Below are phonon-limited resistivity at 300 K, Fermi velocity and lattice parameter c of 8 crystals of space group Pmmn, calculated with PBEsol using the unnamed code.

\begin{tabular}{lrrr}
\hline
crystal & resistivity from phonons at 300 K (μΩ cm) & mean Fermi velocity (×10⁵ m/s) & c (Å) \\
\hline
AgAu & 3 & 11.3 & 4.9854 \\
CuAg & 3 & 9.7 & 4.6807 \\
AlAg & 6 & 9.3 & 5.4498 \\
AlSb & 31 & 8.8 & 6.4009 \\
AgPd & 6 & 4.2 & 4.8137 \\
CuPt & 10 & 3.7 & 5.2919 \\
CuIr & 17 & 2.8 & 5.1956 \\
CuRh & 19 & 2.4 & 5.1954 \\
\hline
\end{tabular}

The Fermi velocity ranges from 2.4 ×10⁵ m/s for CuRh to 11.3 ×10⁵ m/s for AgAu. A higher Fermi velocity usually goes with a lower phonon-limited resistivity at 300 K. Compare AlSb and CuPt: the Fermi velocity of AlSb is higher (8.8 ×10⁵ m/s against 3.7 ×10⁵ m/s), while its phonon-limited resistivity at 300 K is higher (31 μΩ cm against 10 μΩ cm). Averaged over the 4 crystals that contain silver, the Fermi velocity is 8.6 ×10⁵ m/s, against 4.4 ×10⁵ m/s for the rest.